### Lattice parameter c, transverse speed of sound, bulk modulus and longitudinal speed of sound of crystals of the WC type

I calculated the lattice parameter c, transverse speed of sound, bulk modulus and longitudinal speed of sound of 12 crystals of the WC type with PBEsol. The program used was the unnamed code. The results are collected in the table.

| crystal | c (Å) | transverse speed of sound (km/s) | bulk modulus (GPa) | longitudinal speed of sound (km/s) |
|---|---|---|---|---|
| TaN | 2.871 | 4.11 | 363.84 | 6.813 |
| LaLu | 5.715 | 1.44 | 34.59 | 2.627 |
| AlAg | 4.370 | 2.30 | 106.59 | 4.738 |
| VN | 2.621 | 6.60 | 362.34 | 10.679 |
| NbC | 2.856 | 3.70 | 287.21 | 7.465 |
| MoC | 2.806 | 5.42 | 373.79 | 9.032 |
| RuW | 4.423 | 2.85 | 325.96 | 5.556 |
| AuPt | 4.770 | 1.67 | 225.54 | 3.851 |
| AuRu | 4.597 | 1.98 | 245.52 | 4.501 |
| RhW | 4.406 | 2.69 | 311.90 | 5.356 |
| GaP | 3.115 | 2.49 | 85.24 | 5.064 |
| HfN | 2.879 | 3.28 | 254.75 | 5.750 |

The table spans values of the lattice parameter c from 2.621 Å to 5.715 Å. The top value is found for LaLu. The bottom value is found for VN. Most crystals with a higher longitudinal speed of sound show a smaller lattice parameter c. This does not have to hold for every pair. One exception can be seen when RuW is compared with AlAg. RuW has the higher longitudinal speed of sound, 5.556 km/s against 4.738 km/s. But its lattice parameter c is larger, 4.423 Å against 4.370 Å.